### A table of lattice parameter b, lattice parameter c and density of states near the Fermi level for crystals of space group Cmcm that contain tin

This table collects calculated lattice parameter b, lattice parameter c and density of states near the Fermi level for 6 crystals of space group Cmcm that contain tin, obtained with PBEsol in VASP.

```
crystal    b (Å)  c (Å)  DOS within 0.2 eV of the Fermi level (states/eV per atom)
Ni2AuSn   8.7800  4.280                                                      0.531
MnCu2Sn   9.6127  4.305                                                      0.499
Cu2AuSn   9.6238  4.409                                                      0.274
SrSn     12.0050  4.487                                                      0.498
MgSnH3   12.8737  4.850                                                      0.170
KSn      12.9532  4.509                                                      0.463
```

The highest density of states near the Fermi level belongs to Ni2AuSn, at 0.531 states/eV per atom, while MgSnH3 has the lowest, at 0.170 states/eV per atom. As a tendency, the lattice parameter c decreases as the density of states near the Fermi level increases, so crystals with a higher density of states near the Fermi level mostly show a smaller lattice parameter c. SrSn and Cu2AuSn break the pattern. The density of states near the Fermi level is 0.498 states/eV per atom for SrSn and 0.274 states/eV per atom for Cu2AuSn, yet the lattice parameter c of SrSn, 4.487 Å, is larger than the 4.409 Å of Cu2AuSn.